This file holds longitudinal speed of sound, minimum optical phonon frequency and bulk modulus for 14 crystals of space group Pm. The values come from PET-OMAD-S calculations run in UPET 0.3.1.

| crystal | longitudinal speed of sound (km/s) | min. optical phonon at Γ (cm⁻¹) | bulk modulus (GPa) |
|---|---|---|---|
| Ti3VSi4 | 7.935 | 174.72 | 152.46 |
| ZrTiMo2Si4 | 7.009 | 141.11 | 175.84 |
| Ta2NbCN2 | 6.448 | 137.63 | 282.83 |
| TaNbN2 | 6.935 | 135.82 | 305.94 |
| Al2Ga2P3N | 6.685 | 81.20 | 91.92 |
| Al2Ga2SbN3 | 4.970 | 78.46 | 73.87 |
| SiGeSnN4 | 6.813 | 76.33 | 161.59 |
| Si5PbN8 | 7.777 | 71.82 | 165.42 |
| Pt2Ir2Si3Ge | 4.766 | 59.29 | 195.57 |
| RbLaAl2As2 | 3.475 | 53.25 | 25.55 |
| In3Ag3SnSb | 2.989 | 41.88 | 58.30 |
| Mg6Te3Se2S | 4.101 | 34.26 | 40.63 |
| ZnCd3Se4 | 3.674 | 32.37 | 53.35 |
| AlGa4In3Sb8 | 3.678 | 24.88 | 44.74 |

Ti3VSi4 has the highest minimum optical phonon frequency in the table, 174.72 cm⁻¹. AlGa4In3Sb8 has the lowest minimum optical phonon frequency, 24.88 cm⁻¹. The table shows a trend. Where the minimum optical phonon frequency is higher, the longitudinal speed of sound is mostly higher. The trend does not hold for Ta2NbCN2 and Si5PbN8. Minimum optical phonon frequency: 137.63 cm⁻¹ for Ta2NbCN2, 71.82 cm⁻¹ for Si5PbN8. Longitudinal speed of sound: 6.448 km/s for Ta2NbCN2, 7.777 km/s for Si5PbN8. So Ta2NbCN2 has the higher minimum optical phonon frequency, but its longitudinal speed of sound is lower. In3Ag3SnSb and AlGa4In3Sb8 also break the trend. Minimum optical phonon frequency: 41.88 cm⁻¹ for In3Ag3SnSb, 24.88 cm⁻¹ for AlGa4In3Sb8. Longitudinal speed of sound: 2.989 km/s for In3Ag3SnSb, 3.678 km/s for AlGa4In3Sb8. So In3Ag3SnSb has the higher minimum optical phonon frequency but the lower longitudinal speed of sound. The 3 crystals that contain antimony have a mean minimum optical phonon frequency of 48.41 cm⁻¹. The others have a mean of 90.71 cm⁻¹.